Calculated minimum optical phonon frequency, elastic constant C33 and bulk modulus for crystals that contain sulfur

Listed here are the minimum optical phonon frequency, elastic constant C33 and bulk modulus of 9 crystals that contain sulfur. All values were obtained from r2SCAN+rVV10 calculations run in VASP.

```
crystal	structure	min. optical phonon at Γ (cm⁻¹)	C33 (GPa)	bulk modulus (GPa)
MgCdHgS3	P3m1	26.2	95.64	61.7
MoS2	P6_3/mmc	32.0	51.07	58.8
MoTeS	R3m	163.3	49.82	51.1
HfTiS4	P-3m1	31.6	38.06	40.3
HfSeS	P3m1	115.7	36.60	37.2
Hf2Se3S	P3m1	21.1	36.56	36.3
HfSnS4	P-3m1	24.4	33.34	38.2
Al4Se3S	P3m1	23.6	28.42	29.1
PtS2	CdI2 type	304.5	24.11	50.1
```

In terms of bulk modulus, MgCdHgS3 comes out on top with 61.7 GPa, and Al4Se3S at the bottom with 29.1 GPa. On the whole, bulk modulus increases along with elastic constant C33: where the elastic constant C33 is higher, the bulk modulus is usually higher too. A counterexample is given by HfSeS and PtS2. Although HfSeS has the higher elastic constant C33 (36.60 GPa against 24.11 GPa), a lower bulk modulus is obtained for it (37.2 GPa against 50.1 GPa). Of the crystals listed, 3 contain selenium. Their mean bulk modulus is 34.2 GPa, against 50.0 GPa for the remainder.